**Band gap and effective electron mass of crystals that contain sodium**

This table holds the band gap and effective electron mass of 10 crystals that contain sodium. The numbers come from PBE calculations run in CP2K.

| crystal | band gap (eV) | electron mass (mₑ) |
|---|---|---|
| Na3AsH6O7 (R3) | 3.888 | 0.501 |
| Na4LiF5 (I4/mmm) | 6.044 | 0.626 |
| Na4MnNiCl8 (P2/m) | 0.858 | 3.083 |
| NaLiI6O16 (P-4) | 2.924 | 1.162 |
| Na3PSe4 (P-42_1c) | 1.054 | 0.552 |
| Cs5NaSe3 (P-62m) | 1.134 | 0.302 |
| KNaTaAsO6 (F-43m) | 1.798 | 0.364 |
| Na3TaH6O7 (R3) | 4.275 | 0.548 |
| Rb2NaBiCl6 (P4/mmm) | 1.631 | 0.245 |
| NaF (rock salt) | 6.086 | 0.564 |

NaF has the largest band gap in the table, with 6.086 eV. Na4MnNiCl8 has the smallest band gap, with 0.858 eV. Plot band gap against effective electron mass for these crystals. The points show no clear pattern.